Calculated electron affinity, band gap and ionisation energy for films that contain oxygen

The table below holds calculated values of electron affinity, band gap and ionisation energy for 9 films that contain oxygen. All of them come from PBEsol+U runs in SIESTA 5.4.2. The structures come from a prior relaxation with PBEsol.

| crystal | crystal structure | film | electron affinity (eV) | band gap (eV) | ionisation energy (eV) |
|---|---|---|---|---|---|
| AlCuO2(100) | Pna2_1 | 5.2 Å | 3.797 | 1.320 | 5.12 |
| TiGe2O6(001) | C2 | 17.3 Å | 4.160 | 3.880 | 8.04 |
| Cs2CuAuO2(010) | C2/m | 11.6 Å | 0.997 | 1.350 | 2.35 |
| MgTi2O5(001) | Cmcm | 5.0 Å | 2.451 | 3.212 | 5.66 |
| Li2MnO2(0001) | P-3m1 | 15.7 Å | 0.509 | 1.932 | 2.44 |
| TiSnO4(100) | Pmn2_1 | 6.2 Å | 5.028 | 1.575 | 6.60 |
| Cu2O(111) | Pn-3m | 9.8 Å | 4.302 | 0.825 | 5.13 |
| ZrTiO4(010) | P2/c | 15.4 Å | 4.449 | 3.356 | 7.81 |
| TiO2(110) | P4_2/mnm | 9.7 Å | 5.615 | 1.664 | 7.28 |

In most pairs of crystals, the one with the larger band gap also has the higher ionisation energy. Cs2CuAuO2(010) and Cu2O(111) go against this tendency: Cs2CuAuO2(010) has the larger band gap (1.350 eV against 0.825 eV), yet its ionisation energy is lower (2.35 eV against 5.13 eV). Cu2O(111) shows the smallest band gap, 0.825 eV, and TiGe2O6(001) the largest, 3.880 eV.